**A table of densities of states near the Fermi level for crystals of space group P3m1 that contain tellurium**

The following table collects densities of states near the Fermi level for 6 crystals of space group P3m1 that contain tellurium. These are calculated values, obtained with PBEsol using VASP. The crystal structures were relaxed beforehand with PBE+D3(BJ), a different method from the one used for these values. We should keep in mind that the mean atomic mass is taken from the formula. It is not a calculated result.

| crystal | DOS within 0.2 eV of the Fermi level (states/eV per atom) | mean atomic mass (u) |
|---|---|---|
| Hf2TeSe2S | 0.20 | 112 |
| ReMoTe2S2 | 0.42 | 100 |
| TiSnTe4 | 0.59 | 113 |
| VSnTe4 | 0.76 | 113 |
| TaSnTe4 | 0.78 | 135 |
| NbSnTe4 | 0.83 | 120 |

- There is a tendency in the table for the mean atomic mass to be higher where the density of states near the Fermi level is higher.
- The tendency is not without exceptions. Compare ReMoTe2S2 with Hf2TeSe2S: the density of states near the Fermi level of ReMoTe2S2, 0.42 states/eV per atom, is higher than the 0.20 states/eV per atom of Hf2TeSe2S, and yet the mean atomic mass of ReMoTe2S2, 100 u, is lower than that of Hf2TeSe2S, 112 u.
- The density of states near the Fermi level of NbSnTe4, 0.83 states/eV per atom, is the highest in the table, while that of Hf2TeSe2S, 0.20 states/eV per atom, is the lowest.
- Consider VSnTe4 0.76 states/eV per atom, NbSnTe4 0.83 states/eV per atom, TaSnTe4 0.78 states/eV per atom. One element is replaced by the next one down the same group, yet the density of states near the Fermi level shows no steady trend along the way.